For 9 films with (110) faces, the ionisation energy, minimum direct gap and electron affinity were calculated with r2SCAN. The calculations were performed with GPAW 26.7.0, and the results are collected in the table. The structures used here were obtained from a previous relaxation with LDA.

```
crystal        crystal structure                    film  ionisation energy (eV)  minimum direct gap (eV)  electron affinity (eV)
MgO(110)                       –  8 Å, Mg at the surface                   5.689                      3.8                     2.2
GaAs(110)                   Pa-3                  12.2 Å                   4.806                      0.5                     4.3
ZnSe(110)            zinc blende                  11.8 Å                   5.879                      2.4                     3.4
Ga3In2N5(110)                  –  8 Å, In at the surface                   4.676                      0.3                     4.4
Ta2O5(110)                  Cmmm                  11.0 Å                   6.780                      3.3                     3.9
Mg3Cd2O5(110)                  –  8 Å, Cd at the surface                   5.378                      1.4                     4.1
GaCuSe2(110)               I-42d                   7.8 Å                   5.242                      1.5                     3.7
SiO2(110)                 rutile                  14.7 Å                   8.204                      4.8                     3.4
GaN(110)                       –  8 Å, Ga at the surface                   5.962                      2.2                     3.9
```

Of the crystals listed, Ga3In2N5(110) has the largest electron affinity (4.4 eV) and MgO(110) the smallest electron affinity (2.2 eV). In general, a larger minimum direct gap is accompanied by a smaller electron affinity. Counter to this tendency, the electron affinity of Ta2O5(110) (3.9 eV) is larger than that of GaCuSe2(110) (3.7 eV), even though the minimum direct gap of Ta2O5(110) is larger (3.3 eV vs 1.5 eV). The mean electron affinity amounts to 4.1 eV for the 4 crystals that contain gallium and to 3.4 eV for all other crystals in the table.